# Silver-doped crystals and their calculated change in volume per atom and distance to the site's neighbours

Unnamed-code calculations at the PBEsol level were carried out for 8 silver-doped crystals, and the resulting change in volume per atom and distance to the site's neighbours are tabulated below.

```
crystal       crystal structure                                                               defect  change in volume (%)  mean distance to neighbours (Å)
Zn3CdSO3                     Pm  Ag-doped, +1.5% biaxial strain in the (001) plane, cell of 32 atoms                  0.00                            2.330
WO3                      P4/ncc                                           Ag-doped, cell of 32 atoms                 -0.51                            1.987
RuB2                       Pmmn                                           Ag-doped, cell of 48 atoms                  0.86                            2.268
RuSi                  CsCl type                                           Ag-doped, cell of 32 atoms                  1.53                            2.596
Cu3PSe4                  Pmn2_1                                           Ag-doped, cell of 32 atoms                  1.50                            2.581
GaP                 zinc blende                                           Ag-doped, cell of 54 atoms                  0.22                            2.407
Cd3Hg3Te4Se2               P3m1                                           Ag-doped, cell of 36 atoms                 -0.86                            2.677
FeCu2SnS4                  Fmm2                                           Ag-doped, cell of 32 atoms                  1.69                            2.457
```

For these crystals, the change in volume per atom cannot be judged from the distance to the site's neighbours, as no clear trend is seen. Of all entries, the change in volume per atom is largest for Ag-doped FeCu2SnS4 (1.69 %) and smallest for Ag-doped Cd3Hg3Te4Se2 (-0.86 %).